Listed are 14 crystals of three elements with their net spin moment per atom, density and mean nearest-neighbour distance, as calculated by PBE in the unnamed plane-wave code. The mean atomic mass follows directly from the formula of each crystal and is not a calculated result. With PBE, volumes are usually found slightly larger than measured, so the densities are slightly too low.

\begin{tabular}{lrrrrr}
\hline
crystal & structure & net moment per atom (μB) & density (g/cm³) & mean atomic mass (u) & mean nearest-neighbour distance (Å) \\
\hline
NbMnGe4 & C2/m & 0.25 & 7.8 & 73.06 & 2.670 \\
Mn2AlBi & Pmn2\_1 & 1.43 & 8.1 & 86.46 & 2.638 \\
TiAgGe & P-62m & 0.18 & 7.4 & 76.12 & 2.630 \\
DyRuSi & Pnma & 1.65 & 9.0 & 97.22 & 2.611 \\
CrAgSe2 & R3m & 0.75 & 6.2 & 79.45 & 2.548 \\
Ni12PdPt2 & C2/m & 0.59 & 11.0 & 80.06 & 2.493 \\
CoNiCu & Fmm2 & 0.74 & 8.8 & 60.39 & 2.426 \\
LaGd3O6 & Pm & 2.10 & 7.8 & 70.67 & 2.320 \\
KNiF3 & cubic perovskite & 0.00 & 3.8 & 30.96 & 2.198 \\
Nb3V2N5 & C2/m & 0.16 & 7.4 & 45.06 & 2.107 \\
LuCrO3 & Pnma & 0.60 & 8.4 & 54.99 & 2.037 \\
NiSb2O4 & P4\_2/mbc & 0.29 & 5.6 & 52.32 & 2.005 \\
GaFe2O4 & Imma & 0.06 & 5.4 & 35.06 & 1.963 \\
FeNi2B3 & C2/m & 0.11 & 7.1 & 34.28 & 1.957 \\
\hline
\end{tabular}

Of the crystals listed, LaGd3O6 has the largest net spin moment per atom, at 2.10 μB, and KNiF3 the smallest, at 0.00 μB. A general tendency is seen: as the mean atomic mass becomes higher, the net spin moment per atom mostly becomes larger too. One departure from this is found for TiAgGe compared with LuCrO3. The mean atomic mass is higher for TiAgGe (76.12 u against 54.99 u), but the net spin moment per atom is smaller (0.18 μB against 0.60 μB).